The table below lists the minimum direct gaps of 13 crystals that contain chlorine, which I calculated with PW91 in GPAW. For the structures I relied on a prior relaxation with PBE, a separate method from the one behind these numbers. The column with the mean atomic mass needs no calculation, since the formula already fixes it.

```
crystal,structure,minimum direct gap (eV),mean atomic mass (u)
CsCdI2Cl,Pmmm,1.8,106.9
Tl2SnPbICl5,Pmmm,1.0,103.9
CsGeI2Cl,Pmmm,2.0,99.0
Cs3Rb2KBr3Cl3,Cmm2,4.2,79.6
Cs2PbCl6,Fm-3m,1.4,76.2
Cs4TaBiCl12,R-3m,1.2,74.8
AgCl,rock salt,2.9,71.7
Rb4AgCl5,Immm,2.8,62.7
CsRbZrCl6,F-43m,3.7,58.0
Cu3TeS3Cl,R3m,1.0,56.2
ZnSiCl6,R-3,2.2,38.3
Na2SbH2Cl,Pm,0.8,34.2
NaHClF,R3m,4.8,19.6
```

If there is a connection between minimum direct gap and mean atomic mass in these crystals, the table does not show it clearly. If I average the minimum direct gap over the 3 crystals that contain rubidium, I get 3.6 eV. For the rest the mean is 1.9 eV. Of the crystals in the table, NaHClF has the largest minimum direct gap (4.8 eV) and Na2SbH2Cl the smallest (0.8 eV).

Whether all of these crystals can actually be made is not something these calculations reveal, and some are known only on paper.